# Data on crystals that contain boron: mean nearest-neighbour distance and net spin moment per atom

For 13 crystals that contain boron, the mean nearest-neighbour distance and net spin moment per atom were calculated with PBE using VASP 6.6.1, and the results are given below.

```
crystal    structure  mean nearest-neighbour distance (Å)  net moment per atom (μB)
FeBC          P6_3mc                                1.747                       0.9
GdB5C           P4mm                                1.780                       0.9
MnMoB8          P2/m                                1.826                       0.1
CrB2          P6/mmm                                1.901                       0.4
Al2FeB6         R-3m                                1.918                       0.2
FeW3B8          P3m1                                1.919                       0.1
FeNi2B3         C2/m                                1.957                       0.1
FeB             Pnma                                1.965                       0.6
MnCr4FeB4       P4/m                                2.035                       0.4
VMnB2Se6         R-3                                2.087                       0.6
CoNi3B2           C2                                2.112                       0.1
Co21Pt2B6      Fm-3m                                2.119                       0.9
CrFeBSb       Pmn2_1                                2.193                       0.9
```

The net spin moment per atom and the mean nearest-neighbour distance show no clear relation in this table. Of all entries, CrFeBSb has the largest mean nearest-neighbour distance (2.193 Å) and FeBC the smallest (1.747 Å).